### Calculated surface energy, work function and density of states near the Fermi level of films with (110) faces

I used VASP with PBEsol to calculate the surface energy, work function and density of states near the Fermi level for 9 films with (110) faces. The table gives the values I obtained.

| crystal | crystal structure | film | surface energy (J/m²) | work function (eV) | DOS within 0.2 eV of the Fermi level (states/eV per atom) |
|---|---|---|---|---|---|
| Zn2AgAu(110) | Heusler | 8.8 Å | 1.0 | 4.828 | 0.30 |
| Mo5As4(110) | I4/m | 6.8 Å | 1.3 | 4.268 | 0.89 |
| Si(110) | I4_1/amd | 16.9 Å | 1.4 | 4.783 | 0.44 |
| Al2CuRu(110) | Cmme | 8.6 Å | 1.9 | 4.726 | 0.51 |
| Ti2AlCu(110) | Pmmm | 9.2 Å | 1.9 | 4.377 | 1.08 |
| Hf2Au(110) | I4/mmm | 4.5 Å | 2.0 | 4.022 | 1.58 |
| AlIr(110) | CsCl type | 12.7 Å | 2.1 | 5.086 | 0.28 |
| NbNiSi(110) | half-Heusler | 6.0 Å | 2.1 | 4.578 | 0.56 |
| FeNiB2(110) | Amm2 | 6.2 Å | 2.3 | 5.371 | 0.53 |

In general I found that a larger work function goes together with a lower density of states near the Fermi level, but not in every case. An example that breaks the pattern is FeNiB2(110) compared with Zn2AgAu(110). Its work function (5.371 eV) is larger than that of Zn2AgAu(110) (4.828 eV), and still its density of states near the Fermi level (0.53 states/eV per atom) is higher than the 0.30 states/eV per atom of Zn2AgAu(110). I found the largest work function for FeNiB2(110), at 5.371 eV, while the smallest belongs to Hf2Au(110), at 4.022 eV.